The table lists the mean nearest-neighbour distance, work function and maximum atomic spin moment of 17 films with (010) faces, calculated with PBE in Quantum ESPRESSO.

```
crystal,crystal structure,film,mean nearest-neighbour distance (Å),work function (eV),max. spin moment of an atom (μB)
TiTaO4(010),Cmmm,13.6 Å,1.978,4.308,0.4
VBiN2F2(010),Cmmm,3.8 Å,1.993,5.177,0.7
TiRuO4(010),Cmmm,10.0 Å,1.924,5.690,0.9
Ni2Pt(010),P2_1/m,4.0 Å,2.440,4.781,0.9
CoCu3Ag(010),Imm2,3.7 Å,2.523,4.560,1.9
CoNiCu(010),Imm2,9.0 Å,2.451,4.763,1.9
CoNiPt(010),Imm2,3.6 Å,2.457,4.914,2.1
FeCoB2(010),Pmc2_1,7.9 Å,1.907,4.585,2.2
Ti2CrN3(010),Immm,6.3 Å,2.047,3.268,2.4
ZrTiCrN3(010),Imm2,6.6 Å,2.097,3.017,2.5
Cr2AsP(010),–,"7 Å, P at the surface",2.384,4.597,2.6
Fe3Co5W2(010),–,"10 Å, W at the surface",2.450,4.800,2.7
Fe4Ni(010),Fmmm,4.0 Å,2.413,4.715,2.8
FeCo(010),P2_1/m,10.0 Å,2.403,4.832,2.8
Mn2Fe3Co5(010),–,"10 Å, Mn at the surface",2.420,4.711,3.3
MnFeCo2(010),Immm,6.1 Å,2.430,4.778,3.4
MnIrSi(010),Pnma,5.8 Å,2.432,4.697,3.6
```

MnIrSi(010) has the largest maximum atomic spin moment in the table, at 3.6 μB, and TiTaO4(010) the smallest, at 0.4 μB. Across the table, the mean nearest-neighbour distance varies without evident dependence on the maximum atomic spin moment. A mean maximum atomic spin moment of 3.4 μB is found for the 3 crystals that contain manganese, compared with 1.9 μB for all others.